**Table of band gap and maximum atomic spin moment for crystals that contain rhenium**

This exercise uses 8 crystals that contain rhenium. Their band gap and maximum atomic spin moment come from calculations with LDA in GPAW. The structures used here come from an earlier relaxation with r2SCAN+rVV10.

| crystal | band gap (eV) | max. spin moment of an atom (μB) |
|---|---|---|
| ReSnSe4 (P2/m) | 0.0 | 0.565 |
| ReWTe4 (P-6m2) | 0.0 | 0.000 |
| ReCl6 (R-3) | 0.0 | 0.242 |
| ReWTe4 (P-3m1) | 0.0 | 0.000 |
| ReTe2Cl12 (P-1) | 0.4 | 1.954 |
| Re2Se4Cl5 (P1) | 0.4 | 0.672 |
| Re2Cl5O4 (P1) | 0.4 | 0.632 |
| Re2S4Cl5 (P1) | 0.4 | 0.659 |

There is a trend. A larger band gap tends to go with a larger maximum atomic spin moment. On average, the maximum atomic spin moment is 0.832 μB for the crystals that contain chlorine, of which there are 5. It is 0.188 μB for the rest.